**Density, volume per atom and lattice thermal conductivity at 300 K of crystals with the zinc-blende structure from calculation**

The table lists the density, volume per atom and lattice thermal conductivity at 300 K of 12 crystals with the zinc-blende structure, calculated with PET-OMat-S+D3(BJ) in UPET 0.3.1.

```
crystal,density (g/cm³),volume per atom (Å³),lattice thermal conductivity at 300 K (W/(m K))
MgTe,3.8,33.09,8.66
AlSb,4.2,29.13,42.28
CdSe,5.5,28.70,8.77
InP,4.7,25.57,66.26
AlAs,3.7,22.79,76.17
AlP,2.4,20.26,95.70
GaP,4.1,20.18,111.31
BeSe,4.4,16.68,126.98
BAs,5.2,13.58,1072.88
AlN,3.3,10.44,320.76
SiC,3.2,10.26,481.40
BN,3.5,5.85,800.06
```

The lattice thermal conductivity at 300 K and the volume per atom tend to run in opposite directions: a higher lattice thermal conductivity at 300 K usually comes with a smaller volume per atom. The tendency fails for BAs and SiC. Although BAs has the higher lattice thermal conductivity at 300 K, 1072.88 W/(m K) against 481.40 W/(m K), its volume per atom of 13.58 Å³ is larger than the 10.26 Å³ of SiC. Of the crystals listed, MgTe has the largest volume per atom (33.09 Å³) and BN the smallest (5.85 Å³). Along AlN 10.44 Å³, AlP 20.26 Å³, AlAs 22.79 Å³, AlSb 29.13 Å³, where a single element moves down its group, the volume per atom grows at each step.